GPAW calculations with WC provided the density of states near the Fermi level and work function of the 9 single layers in the table. Structural relaxation preceded these calculations and was performed with PBE.

```
crystal     DOS within 0.2 eV of the Fermi level (states/eV per atom)  work function (eV)
TaNb2VS8                                                          0.6                5.51
VSeS                                                              0.6                5.18
VSnSe2S2                                                          0.5                5.72
FeS                                                               0.5                4.88
NbSnSe2S2                                                         0.5                5.58
TaSnSe2S2                                                         0.4                5.46
MoSnS4                                                            0.4                5.79
NbSn3S8                                                           0.4                5.94
ZrHfTe2Se2                                                        0.2                5.06
```

The largest and smallest values of the work function are those of NbSn3S8 (5.94 eV) and FeS (4.88 eV). Among the crystals listed, the work function gives no clear indication of the density of states near the Fermi level.